Values of ionisation energy, electron affinity and band gap across films with (11-20) faces

The table below lists the ionisation energy, electron affinity and band gap of 11 films with (11-20) faces, all calculated with revPBE+D3(BJ) in VASP. The atomic positions and cell shapes used here were obtained earlier with PBE.

```
crystal            crystal structure             film  ionisation energy (eV)  electron affinity (eV)  band gap (eV)
CaAl2Ge2(11-20)                P-3m1            4.2 Å                     4.3                    3.49           0.79
Ge3Sn(11-20)                     R3m  8.5 Å, H-capped                     4.4                    3.73           0.72
AlGaCu2O4(11-20)               P-3m1            7.4 Å                     4.6                    3.67           0.91
GaIn2SbAs2(11-20)               P3m1            6.6 Å                     4.7                    4.28           0.44
AlGaInAs3(11-20)                P3m1            6.3 Å                     5.0                    4.54           0.49
AlBAs2(11-20)                    R3m            7.4 Å                     5.0                    4.29           0.74
GaAlAs2(11-20)                   R3m           12.2 Å                     5.0                    4.00           1.04
AlInAs2(11-20)                   R3m            4.2 Å                     5.3                    3.50           1.81
Zn2SeS(11-20)                    R3m            7.9 Å                     5.8                    3.60           2.22
Cd2SeS(11-20)                   P3m1            4.3 Å                     5.9                    3.60           2.32
MgZnSeS(11-20)                  P3m1           10.1 Å                     6.0                    3.40           2.56
```

The band gap and the electron affinity mostly move in opposite directions here, with a few crystals out of step. An exception to watch for is Zn2SeS(11-20). Its band gap of 2.22 eV is above the 0.79 eV of CaAl2Ge2(11-20), and still its electron affinity (3.60 eV) is larger than that of CaAl2Ge2(11-20) (3.49 eV). The largest electron affinity belongs to AlGaInAs3(11-20), with 4.54 eV, and the smallest electron affinity to MgZnSeS(11-20), with 3.40 eV. The mean electron affinity is 4.12 eV among the 5 crystals that contain arsenic and 3.58 eV among the rest.